Band gap and surface energy calculated for films with (110) faces that contain tellurium

The table below gives band gap and surface energy for 15 films with (110) faces that contain tellurium. All values were obtained from PBEsol calculations carried out in VASP.

| crystal | crystal structure | film | band gap (eV) | surface energy (J/m²) |
|---|---|---|---|---|
| TiRuTe(110) | half-Heusler | 8.6 Å | 0.26 | 1.507 |
| ReTeS(110) | F-43m | 8.8 Å | 0.00 | 1.252 |
| CaTe(110) | rock salt | 20.0 Å | 1.22 | 0.688 |
| CuTe(110) | rock salt | 7.6 Å | 0.00 | 0.682 |
| SrTe(110) | rock salt | 18.7 Å | 1.36 | 0.642 |
| Sc5GeTe4(110) | I4/m | 12.9 Å | 0.00 | 0.597 |
| BeTe(110) | zinc blende | 6.0 Å | 1.05 | 0.547 |
| Eu2TeS(110) | P4/mmm | 6.1 Å | 0.00 | 0.380 |
| ZnTe(110) | zinc blende | 19.3 Å | 1.52 | 0.340 |
| InCuTe2(110) | I-42d | 4.4 Å | 0.95 | 0.329 |
| GaAgTe2(110) | I-42d | 11.1 Å | 1.23 | 0.309 |
| LiAgTe(110) | half-Heusler | 11.5 Å | 1.09 | 0.305 |
| GeSnTe2(110) | P4/mmm | 9.1 Å | 0.00 | 0.275 |
| Cd3TeSe2(110) | Cmc2_1 | 13.0 Å | 1.21 | 0.258 |
| InPb4Te5(110) | I4/mmm | 12.8 Å | 0.00 | 0.220 |

The surface energy ranges from 0.220 J/m² for InPb4Te5(110) to 1.507 J/m² for TiRuTe(110). The data give no clear sign that the surface energy depends on the band gap.